# Crystals that contain oxygen: band gaps

We ran PBE calculations in VASP on 9 crystals that contain oxygen, and what you see in the table are the resulting band gaps. One thing to keep in mind: the structures were relaxed beforehand with a different method, PBEsol. The mean atomic mass isn't something we calculated. It follows directly from the formula.

```
crystal	structure	mean atomic mass (u)	band gap (eV)
La2TiZnO6	P4/mmm	48.71	0.000
La2HfNiO6	P4/mmm	61.10	0.000
SiSn2CO8	Cmmm	33.79	0.217
SnO2	P3_221	50.24	1.837
MgZnO2	C2/c	30.42	2.246
Zr2HfTiO8	Amm2	44.73	2.759
MgTiO3	C2/m	24.03	2.843
LiGaO2	R-3m	27.17	4.068
LaSc3B4O12	R32	25.45	4.383
```

If you sort by mean atomic mass, the band gap mostly goes down, so a higher mean atomic mass tends to come with a smaller band gap. Against the trend, SnO2 has a higher mean atomic mass than La2TiZnO6, 50.24 u against 48.71 u, and a band gap that is larger, 1.837 eV against 0.000 eV. Some of these crystals exist only on paper, and calculations like these cannot tell us which of them can be made.